**Crystals that contain aluminium compared by minimum direct gaps**

For 14 crystals that contain aluminium, the minimum direct gaps listed here come from calculations with TPSS, carried out in VASP. The crystal structures used here had previously been brought to equilibrium with r2SCAN. The mean atomic mass does not come from the calculations at all but simply from the composition in the formula.

| crystal | mean atomic mass (u) | minimum direct gap (eV) |
|---|---|---|
| Al2Ga3Sb5 (C2) | 87.19 | 0.74 |
| Al5CuSe8 (F-43m) | 59.30 | 0.98 |
| AlBN2 (P3m1) | 16.45 | 5.16 |
| KAlTeS (Pmm2) | 56.44 | 0.73 |
| KZr2AlO6 (Amm2) | 34.45 | 3.93 |
| SrHfAl2O6 (R32) | 41.61 | 3.92 |
| AlB3P2N2 (Cm) | 18.67 | 0.88 |
| SrAl2SnO6 (R32) | 35.63 | 0.88 |
| Hf2NbAlO8 (I-4) | 50.41 | 3.34 |
| ScAl5N6 (P3m1) | 21.99 | 3.05 |
| AlPO4 (P6_422) | 20.33 | 6.07 |
| AlGa2InSb4 (Pmm2) | 96.04 | 0.27 |
| AlGa2Sb3 (Imm2) | 88.62 | 0.59 |
| Sr2NbAlO6 (P4/mmm) | 39.11 | 1.14 |

There is a general trend linking the two properties. Crystals whose minimum direct gap is larger mostly have a mean atomic mass that is lower. SrHfAl2O6 and AlB3P2N2 go against the tendency: SrHfAl2O6 has the larger minimum direct gap of the two (3.92 eV against 0.88 eV), while its mean atomic mass is higher (41.61 u against 18.67 u). Also at odds with the trend are Hf2NbAlO8 and SrAl2SnO6. The minimum direct gap of Hf2NbAlO8 is larger (3.34 eV against 0.88 eV for SrAl2SnO6), and yet SrAl2SnO6 shows a mean atomic mass of 35.63 u while that of Hf2NbAlO8 is 50.41 u, so it is Hf2NbAlO8 whose mean atomic mass is higher. A mean minimum direct gap of 0.53 eV for the 3 crystals that contain gallium stands against 2.73 eV for all the others.